Table of energy above the bulk, layer spacing and effective hole mass for sheets that contain sulfur

Below are the energy above the bulk, layer spacing and effective hole mass for 6 sheets that contain sulfur. I computed every value with PBE+D3(BJ) in GPAW 26.7.0.

```
crystal         form  energy above the bulk (J/m²)  layer spacing (Å)  hole mass (mₑ)
Sn4TeSe4S3  2 layers                          0.38               6.04           0.397
PtSnSeS3    2 layers                          0.45               5.40           0.764
W2MoSe2S4   2 layers                          0.57               6.19           0.980
SnS2        4 layers                          0.33               5.84           2.014
Ga2In4Se5S  2 layers                          0.32               8.17           2.554
InS         4 layers                          0.30               8.03           2.654
```

Of all rows, W2MoSe2S4 shows the highest energy above the bulk, at 0.57 J/m². The lowest energy above the bulk belongs to InS, at 0.30 J/m². I see a tendency for the energy above the bulk to be lower where the effective hole mass is larger. Compare W2MoSe2S4 and Sn4TeSe4S3. The effective hole mass of W2MoSe2S4 is larger (0.980 mₑ against 0.397 mₑ), and still its energy above the bulk is higher (0.57 J/m² against 0.38 J/m²).